UPET calculations with PET-OMat-S gave the minimum optical phonon frequency, formation energy and mean nearest-neighbour distance of the 9 crystals of space group Cmmm tabulated below.

<table>
<tr><th>crystal</th><th>min. optical phonon at Γ (cm⁻¹)</th><th>formation energy (eV/atom)</th><th>mean nearest-neighbour distance (Å)</th></tr>
<tr><td>NbAl2Ru3</td><td>132.2</td><td>-0.607</td><td>2.6321</td></tr>
<tr><td>Pd2Ir</td><td>104.9</td><td>0.124</td><td>2.7191</td></tr>
<tr><td>Zr2InCoNi</td><td>95.2</td><td>-0.456</td><td>2.6610</td></tr>
<tr><td>MnFe7</td><td>53.5</td><td>0.017</td><td>2.4428</td></tr>
<tr><td>HfTi2Si3</td><td>-48.5</td><td>-0.483</td><td>2.6221</td></tr>
<tr><td>Fe2Co3Pt</td><td>-52.3</td><td>-0.033</td><td>2.4438</td></tr>
<tr><td>HfTiSe4</td><td>-54.9</td><td>-1.058</td><td>2.5669</td></tr>
<tr><td>Al2AgAu</td><td>-81.7</td><td>-0.082</td><td>2.6980</td></tr>
<tr><td>MnCrS4</td><td>-160.4</td><td>-0.411</td><td>2.3144</td></tr>
</table>

The formation energy is highest for Pd2Ir and lowest for HfTiSe4, at 0.124 eV/atom and -1.058 eV/atom. No clear link between mean nearest-neighbour distance and formation energy appears here. Where a frequency in the table is negative, the mode is imaginary and the structure as given is not stable.